The table lists ionisation energy and mean nearest-neighbour distance for 18 films with (101) faces, calculated with r2SCAN in the unnamed plane-wave code.

| crystal | crystal structure | film | ionisation energy (eV) | mean nearest-neighbour distance (Å) |
|---|---|---|---|---|
| CO2(101) | P4_12_12 | 9.9 Å | 9.821 | 1.299 |
| SiO2(101) | P4_12_12 | 8.2 Å | 8.982 | 1.623 |
| GeO2(101) | P4_12_12 | 12.3 Å | 8.795 | 1.759 |
| MgTaNbO6(101) | P-42_1m | 8.4 Å | 8.098 | 1.896 |
| ScVO4(101) | I4_1/a | 4.4 Å | 7.650 | 1.754 |
| BeO(101) | P4_2/mnm | 11.6 Å | 7.500 | 1.572 |
| YVO4(101) | I4_1/a | 4.6 Å | 7.207 | 1.787 |
| ZrO2(101) | P4_2/nmc | 11.8 Å | 7.050 | 2.067 |
| TiO2(101) | P4_2/mnm | 9.9 Å | 7.020 | 1.837 |
| HfGeO4(101) | I4_1/a | 13.2 Å | 6.460 | 1.817 |
| BiVO4(101) | I4_1/a | 9.3 Å | 6.435 | 1.787 |
| CaWO4(101) | I4_1/a | 9.5 Å | 6.377 | 1.875 |
| SrAlGaSe4(101) | P4/nbm | 7.2 Å | 5.924 | 2.437 |
| GdNbO4(101) | I4_1/a | 9.4 Å | 5.653 | 1.936 |
| LaNbO4(101) | I4_1/a | 9.7 Å | 5.520 | 1.947 |
| Bi2TeO2(101) | I4/mmm | 3.8 Å | 4.677 | 2.303 |
| Sr3Al2O6(101) | I4/mmm | 11.0 Å | 4.587 | 2.022 |
| BaAlGeF(101) | P4/nmm | 7.7 Å | 2.176 | 2.527 |

- Crystals with a higher ionisation energy mostly have a smaller mean nearest-neighbour distance.
- Against this tendency, MgTaNbO6(101) has a higher ionisation energy than BiVO4(101) (8.098 eV against 6.435 eV) and still a larger mean nearest-neighbour distance (1.896 Å against 1.787 Å).
- The mean nearest-neighbour distance is largest for BaAlGeF(101), at 2.527 Å, and smallest for CO2(101), at 1.299 Å.